Crystals of space group R3m that contain selenium: maximum zone-centre phonon frequency without LO shift and formation energy

For this exercise I calculated the maximum zone-centre phonon frequency without LO shift and formation energy of 8 crystals of space group R3m that contain selenium with PBE, running GPAW, and collected the results in the table below.

```
crystal,"max. phonon at Γ, no LO shift (cm⁻¹)",formation energy (eV/atom)
NaLaSeO,296,-2.11
Na2Li2SeS,295,-1.13
MgZnSe2,282,-0.97
MnCdSe2,207,-0.48
ZnCdSe2,199,-0.65
Cd2TeSe,164,-0.53
CdHgTeSe,149,-0.38
NaBiTeSe,147,-0.63
```

In most cases, the crystals whose formation energy is higher are those whose maximum zone-centre phonon frequency without LO shift is lower. Among the exceptions I count MnCdSe2 and NaBiTeSe. Here the crystal with the higher formation energy, MnCdSe2 (-0.48 eV/atom against -0.63 eV/atom), has the higher maximum zone-centre phonon frequency without LO shift (207 cm⁻¹ against 147 cm⁻¹).

If I take only the 4 crystals that contain cadmium, the mean formation energy is -0.51 eV/atom. Without them it is -1.21 eV/atom. No crystal in the table has a formation energy above that of CdHgTeSe (-0.38 eV/atom) or below that of NaLaSeO (-2.11 eV/atom).

These results do not show that every crystal here can be made, and a few exist only on paper.